Calculations with MACE-MPA-0 in MACE 0.3.16 gave the density and mean nearest-neighbour distance of the 14 crystals that contain carbon listed here. The mean atomic mass was not a result of the calculations. It followed directly from the formula.

| crystal | structure | density (g/cm³) | mean atomic mass (u) | mean nearest-neighbour distance (Å) |
|---|---|---|---|---|
| In6CS | P-6m2 | 5.54 | 91.6 | 2.486 |
| GePb3C2 | Imm2 | 8.91 | 119.7 | 2.382 |
| Ta4C | Pm-3m | 15.27 | 147.2 | 2.333 |
| GeSn2C | P6_3mc | 6.02 | 80.5 | 2.320 |
| HfTa8AlC6 | P-6m2 | 13.69 | 107.8 | 2.293 |
| TiNb4C2N3 | P-6m2 | 7.28 | 48.6 | 2.226 |
| TaNb3C2N2 | Pm | 9.37 | 64.0 | 2.222 |
| SiGe3C4 | Pm-3m | 5.86 | 36.8 | 2.184 |
| Mn3In2Ru3C2 | Pmmm | 8.99 | 72.2 | 2.179 |
| Si2GeC | Cmm2 | 3.82 | 35.2 | 2.063 |
| Si2GeC3 | P6_3mc | 4.10 | 27.5 | 1.914 |
| Sc3FeC4 | Immm | 4.46 | 29.8 | 1.867 |
| GaCuC2O6 | R-3 | 4.17 | 25.3 | 1.474 |
| SiCO4 | F-43m | 2.14 | 17.3 | 1.412 |

At 2.486 Å, In6CS showed the largest mean nearest-neighbour distance of the table. SiCO4 showed the smallest mean nearest-neighbour distance, at 1.412 Å. As a tendency, the mean nearest-neighbour distance was larger for crystals with a higher mean atomic mass. One exception was Ta4C: its mean atomic mass was higher than that of In6CS (147.2 u against 91.6 u), yet its mean nearest-neighbour distance was smaller (2.333 Å against 2.486 Å).